Calculations with PBE in VASP 6.6.1 supply the lattice parameter a and density of the 8 crystals of space group Pn-3m that contain antimony gathered in the following table. As for the mean atomic mass, it follows from the formula and involves no calculation. PBE usually gives volumes slightly larger than measured, and so densities slightly too low.

| crystal | mean atomic mass (u) | a (Å) | density (g/cm³) |
|---|---|---|---|
| Rb2Sb | 97.6 | 8.07 | 1.9 |
| SbBr2 | 93.9 | 6.45 | 3.5 |
| Fe2Sb | 77.8 | 5.81 | 4.0 |
| Sb2S | 91.9 | 5.93 | 4.4 |
| GaSb2 | 104.4 | 5.96 | 4.9 |
| MoSb2 | 113.2 | 5.89 | 5.5 |
| Mo2Sb | 104.6 | 5.73 | 5.5 |
| MnSb2 | 99.5 | 5.51 | 5.9 |

In general, a higher density goes with a smaller lattice parameter a, though not in every case. Against this tendency, GaSb2 has a higher density than Fe2Sb (4.9 g/cm³ against 4.0 g/cm³) but a larger lattice parameter a (5.96 Å against 5.81 Å). Between MnSb2 and Rb2Sb lies the full spread in lattice parameter a, from 5.51 Å to 8.07 Å.